Computed minimum optical phonon frequency, elastic constant C13, Young's modulus and elastic constant C33 of crystals that contain beryllium

This table holds 12 crystals that contain beryllium. Its columns give the minimum optical phonon frequency, elastic constant C13, Young's modulus and elastic constant C33. All values came from PET-OMat-S calculations in UPET.

```json
[
  {"crystal": "HfBe12", "structure": "I4/mmm", "min. optical phonon at Γ (cm⁻¹)": 230, "C13 (GPa)": 41, "Young's modulus (GPa)": 287.7, "C33 (GPa)": 255},
  {"crystal": "Mg3BeO4", "structure": "I-42m", "min. optical phonon at Γ (cm⁻¹)": 279, "C13 (GPa)": 104, "Young's modulus (GPa)": 179.8, "C33 (GPa)": 172},
  {"crystal": "Zn4Be4SeS7", "structure": "P3m1", "min. optical phonon at Γ (cm⁻¹)": 37, "C13 (GPa)": 40, "Young's modulus (GPa)": 102.2, "C33 (GPa)": 172},
  {"crystal": "LiBeAs", "structure": "P4/nmm", "min. optical phonon at Γ (cm⁻¹)": 122, "C13 (GPa)": 25, "Young's modulus (GPa)": 100.6, "C33 (GPa)": 104},
  {"crystal": "MgBe3SeS3", "structure": "R3m", "min. optical phonon at Γ (cm⁻¹)": 59, "C13 (GPa)": 35, "Young's modulus (GPa)": 100.0, "C33 (GPa)": 176},
  {"crystal": "Zn3BeSeS3", "structure": "P3m1", "min. optical phonon at Γ (cm⁻¹)": 53, "C13 (GPa)": 37, "Young's modulus (GPa)": 89.7, "C33 (GPa)": 150},
  {"crystal": "Zn2BeSe2S", "structure": "P3m1", "min. optical phonon at Γ (cm⁻¹)": 51, "C13 (GPa)": 36, "Young's modulus (GPa)": 81.7, "C33 (GPa)": 135},
  {"crystal": "BeHg3O4", "structure": "I-42m", "min. optical phonon at Γ (cm⁻¹)": 31, "C13 (GPa)": 90, "Young's modulus (GPa)": 50.4, "C33 (GPa)": 120},
  {"crystal": "LiBeSb", "structure": "P4/nmm", "min. optical phonon at Γ (cm⁻¹)": 20, "C13 (GPa)": 19, "Young's modulus (GPa)": 47.2, "C33 (GPa)": 55},
  {"crystal": "Be2Cd3TeS4", "structure": "I-4m2", "min. optical phonon at Γ (cm⁻¹)": 26, "C13 (GPa)": 51, "Young's modulus (GPa)": 46.6, "C33 (GPa)": 92},
  {"crystal": "Mg2BeCd2Te5", "structure": "R3m", "min. optical phonon at Γ (cm⁻¹)": 21, "C13 (GPa)": 25, "Young's modulus (GPa)": 36.5, "C33 (GPa)": 72},
  {"crystal": "K4BeSb2", "structure": "R-3m", "min. optical phonon at Γ (cm⁻¹)": 27, "C13 (GPa)": 5, "Young's modulus (GPa)": 12.0, "C33 (GPa)": 32}
]
```

- Minimum optical phonon frequency and Young's modulus tended to rise together. A higher minimum optical phonon frequency usually came with a higher Young's modulus.
- K4BeSb2 went against this. Its minimum optical phonon frequency was higher than that of LiBeSb (27 cm⁻¹ against 20 cm⁻¹). Yet its Young's modulus was lower: 12.0 GPa against 47.2 GPa.
- The minimum optical phonon frequency was highest for Mg3BeO4 (279 cm⁻¹) and lowest for LiBeSb (20 cm⁻¹).